We start with 14 crystals that contain lead. Their volume per atom and density were calculated with WC in SIESTA, and the table shows the results. The mean atomic mass, by contrast, is not a result of the calculations. It can be found from the formula.

| crystal | structure | volume per atom (Å³) | density (g/cm³) | mean atomic mass (u) |
|---|---|---|---|---|
| Si2SnPb | P3m1 | 28.665 | 5.533 | 95.5 |
| Sr3PbO | Pm-3m | 26.869 | 6.008 | 97.2 |
| PbSb2O6 | P-31m | 15.110 | 6.676 | 60.7 |
| CaNb2PbO6 | P4/mmm | 12.952 | 6.783 | 52.9 |
| SrZr2PbO6 | I-42m | 13.926 | 6.835 | 57.3 |
| SnPbTe2 | P4/mmm | 32.773 | 7.361 | 145.3 |
| NaLaPb2O6 | I-42m | 14.826 | 7.530 | 67.2 |
| SiPb2C | R3m | 24.646 | 7.656 | 113.6 |
| TaFeGePbO6 | F-43m | 12.396 | 8.207 | 61.3 |
| PbTiO3 | I4/mcm | 12.149 | 8.285 | 60.6 |
| TiNbPb2O6 | P4/mmm | 12.749 | 8.481 | 65.1 |
| ZrHfPb2O6 | P4/mmm | 14.150 | 9.154 | 78.0 |
| HfNb2Pb3O9 | Cmmm | 13.467 | 9.288 | 75.3 |
| Au4GePb | I-4m2 | 20.412 | 14.476 | 178.0 |

As a rule, though not without exceptions, the crystals whose volume per atom is larger also have a higher mean atomic mass. One exception is worth pointing out: PbSb2O6 has a larger volume per atom than HfNb2Pb3O9 (15.110 Å³ against 13.467 Å³), but its mean atomic mass is lower, 60.7 u compared with 75.3 u. Si2SnPb and Au4GePb likewise do not follow this pattern. With 28.665 Å³, Si2SnPb has a larger volume per atom than Au4GePb, which has 20.412 Å³, but the mean atomic mass of Si2SnPb (95.5 u) is lower than that of Au4GePb (178.0 u). Of all the crystals in the table, SnPbTe2 has the largest volume per atom, at 32.773 Å³, and PbTiO3 the smallest volume per atom, at 12.149 Å³. Averaged over the 10 crystals that contain oxygen, the volume per atom is 14.859 Å³. For the remaining crystals the average is 26.624 Å³.